## Computed values for crystals that contain iron: minimum optical phonon frequency and Debye temperature

The table lists the minimum optical phonon frequency and Debye temperature of 17 crystals that contain iron. The values were calculated with EAM in LAMMPS. The mean atomic mass comes from the formula alone, not from the calculations.

| crystal | min. optical phonon at Γ (cm⁻¹) | mean atomic mass (u) | elastic Debye temperature (K) |
|---|---|---|---|
| FeNi2Pd (P4/mmm) | 151 | 70 | 340.62 |
| FeAg3 (Cu3Au type) | 121 | 95 | 288.73 |
| FeCoPdPt (Pmmm) | 118 | 104 | 302.64 |
| FePdPt2 (P4/mmm) | 111 | 138 | 295.31 |
| Fe3Co (Immm) | 107 | 57 | 447.75 |
| Fe2Ni4PdPt (Pmmm) | 101 | 81 | 322.72 |
| Fe2Pd3Pt3 (P4mm) | 89 | 127 | 300.32 |
| FeCoNiPd (Pmm2) | 88 | 70 | 334.45 |
| Fe7Co (C2/m) | 81 | 56 | 458.37 |
| Fe2Ni2AuPt3 (Pmm2) | 77 | 126 | 256.42 |
| FeCoNiPt (P2/m) | 73 | 92 | 286.84 |
| Fe2NiCu (P3m1) | 67 | 58 | 322.34 |
| FePd (P-3m1) | 67 | 81 | 305.29 |
| Fe3Pd5 (Pm) | 67 | 87 | 316.65 |
| Fe2Ni5Pt (Pmm2) | 65 | 75 | 357.73 |
| Fe7Ni (Pmmm) | 63 | 56 | 455.06 |
| FeNi2Pt3 (P2/m) | 51 | 126 | 262.02 |

FeNi2Pd has the highest minimum optical phonon frequency in the table (151 cm⁻¹). The lowest belongs to FeNi2Pt3 (51 cm⁻¹). In this table, the minimum optical phonon frequency and the mean atomic mass show no clear relation. Fe2Pd3Pt3 and FeCoNiPd show how the mean atomic mass can differ at a similar minimum optical phonon frequency. The minimum optical phonon frequency is 89 cm⁻¹ and 88 cm⁻¹. The mean atomic mass is 127 u and 70 u.